Here we have calculated the volume per atom and density for 12 crystals of space group P4/mmm, using PBE as the method and VASP as the program, and collected the results in a table. The mean atomic mass is listed only for comparison, since it can be found from the formula without any calculation.

```
crystal    volume per atom (Å³)  density (g/cm³)  mean atomic mass (u)
Ta4O                      15.68             15.7                   148
SmIrF                     17.56             11.4                   121
Sm3Ta                     29.22              9.0                   158
Bi2BrClO4                 17.85              6.9                    75
In4O                      24.87              6.3                    95
ZrTiN                     14.39              5.9                    51
TiC                        9.91              5.0                    30
CaZr2N3                   17.80              4.1                    44
TiB4                       8.53              3.5                    18
Be3CdS2                   17.79              3.2                    34
Al5Cl                     17.69              2.7                    28
BaCaBr4                   54.51              2.5                    83
```

Reading down the column, we find that the density is highest for Ta4O, at 15.7 g/cm³, and lowest for BaCaBr4, at 2.5 g/cm³. The mean atomic mass and the density generally go up together here: where the mean atomic mass is higher, the density is usually higher too. An exception can be found in BaCaBr4 and TiC. With 83 u, BaCaBr4 has a higher mean atomic mass than TiC with 30 u, yet its density (2.5 g/cm³) is lower than the density of TiC (5.0 g/cm³). Comparing BaCaBr4 and TiC, we find that BaCaBr4 has the heavier atoms but still the lower density. Density is the mean atomic mass divided by the volume per atom, and the volume per atom of BaCaBr4 is 54.51 Å³, compared with 9.91 Å³ for TiC. That difference in volume explains the result.